We calculate the defect formation energy and maximum shift of a host atom of 15 point defects in crystals that contain indium with r2SCAN, using VASP, and collect the values in the table below.

| crystal | crystal structure | defect | defect formation energy (eV) | max. shift of a host atom (Å) |
|---|---|---|---|---|
| InAg3 | P-3m1 | In-on-Ag antisite (next to 12 Ag), cell of 36 atoms | −0.4 | 0.04 |
| AlInCdTe4 | I-4 | Al-on-In antisite, cell of 35 atoms | −0.2 | 0.17 |
| Ga2In2AsP3 | R3m | P-on-As antisite, cell of 32 atoms | −0.2 | 0.07 |
| In5Sn | R32 | Sn vacancy, cell of 23 atoms | 0.1 | 0.13 |
| InTlSb4 | P6/mmm | In-on-Tl antisite, cell of 36 atoms | 0.3 | 0.06 |
| Ga3In2N5 | R3m | In-on-Ga antisite (site 3 of 3), cell of 30 atoms | 1.0 | 0.17 |
| RbIn6Au4 | P-6m2 | In vacancy (11-fold site), cell of 32 atoms | 1.1 | 0.19 |
| Al2In2BiP3 | Pm | Bi-on-In antisite (next to 1 Bi and 3 P), cell of 32 atoms | 1.9 | 0.25 |
| AlIn3N4 | Pm | In-on-Al antisite, cell of 32 atoms | 2.7 | 0.23 |
| AlInAsP | P3m1 | P interstitial, cell of 37 atoms | 2.8 | 1.35 |
| InAuO2 | R-3m | Au interstitial, cell of 29 atoms | 2.8 | 1.23 |
| AlIn3P4 | P-43m | P interstitial, cell of 33 atoms | 3.0 | 1.25 |
| AlInAs2 | Pmn2_1 | Al vacancy, cell of 31 atoms | 4.4 | 0.31 |
| Sc3GaIn4N8 | P3m1 | N vacancy (site 7 of 8), cell of 47 atoms | 4.8 | 0.19 |
| Al5InN6 | Cm | Al vacancy (site 1 of 5), cell of 35 atoms | 9.2 | 0.31 |

The P interstitial in AlInAsP has the largest maximum shift of a host atom in the table, 1.35 Å, and the In-on-Ag antisite in InAg3 has the smallest, 0.04 Å. The table shows a general tendency for the maximum shift of a host atom to increase along with the defect formation energy, although not in every case. The tendency does not hold for the N vacancy in Sc3GaIn4N8 and the P interstitial in AlInAsP. With 4.8 eV against 2.8 eV, the N vacancy in Sc3GaIn4N8 has the higher defect formation energy, yet its maximum shift of a host atom is smaller: 0.19 Å against 1.35 Å. The same happens for the In-on-Tl antisite in InTlSb4 and the Al-on-In antisite in AlInCdTe4. Here the In-on-Tl antisite in InTlSb4 has the higher defect formation energy of the two, 0.3 eV against −0.2 eV for the Al-on-In antisite in AlInCdTe4, and yet its maximum shift of a host atom is smaller, at 0.06 Å compared with 0.17 Å.

The energies given are for neutral defects whose atoms are exchanged with the pure elements.